For 7 crystals of space group P4/nmm that contain nitrogen I calculated the maximum zone-centre phonon frequency without LO shift, shear modulus, lattice parameter a and elastic constant C12 with PBE, using the unnamed code. The results are in the table.

| crystal | max. phonon at Γ, no LO shift (cm⁻¹) | shear modulus (GPa) | a (Å) | C12 (GPa) |
|---|---|---|---|---|
| NbCr2WN2 | 566.36 | 134.45 | 3.00 | 265.41 |
| HfTaN | 491.78 | 78.38 | 3.11 | 160.47 |
| HfTiN2 | 609.12 | 160.26 | 3.13 | 205.43 |
| TaNbN | 560.32 | 108.05 | 3.15 | 168.89 |
| ZrHfN2 | 500.47 | 153.14 | 3.23 | 205.69 |
| ScInN2 | 572.46 | 112.19 | 3.26 | 63.37 |
| YInN2 | 578.89 | 98.32 | 3.44 | 57.14 |

On the whole, the elastic constant C12 is lower where the lattice parameter a is larger. One pair that does not fit is ZrHfN2 (lattice parameter a 3.23 Å, elastic constant C12 205.69 GPa) and HfTaN (lattice parameter a 3.11 Å, elastic constant C12 160.47 GPa). The lattice parameter a of ZrHfN2 is larger, and still its elastic constant C12 is higher. I get the largest lattice parameter a for YInN2, at 3.44 Å, and the smallest lattice parameter a for NbCr2WN2, at 3.00 Å.